We calculate the Poisson's ratio and elastic constant C11 of 8 crystals that contain mercury. We use PET-OMAD-S and run the calculations in UPET 0.3.1. The table below shows the results.

```
crystal     structure  Poisson's ratio  C11 (GPa)
Mg2HgO3        I4/mmm           0.3437      251.2
Hg5Se4S         I-4m2           0.3784       75.7
Hg5SeS4         I-4m2           0.3872       80.8
HgAs2          I4_122           0.3086       42.9
NaSc2HgTe4     P4/mmm           0.3198      110.2
MgZn3HgS5         R3m           0.3366      102.7
Zn2Hg2SeS3       P3m1           0.3462       82.8
Cu2HgGeTe4      I-42m           0.3422       67.2
```

In this table the elastic constant C11 and the Poisson's ratio show no clear relation. The elastic constant C11 of Mg2HgO3 is 251.2 GPa. This is the highest value here. The lowest value belongs to HgAs2, at 42.9 GPa.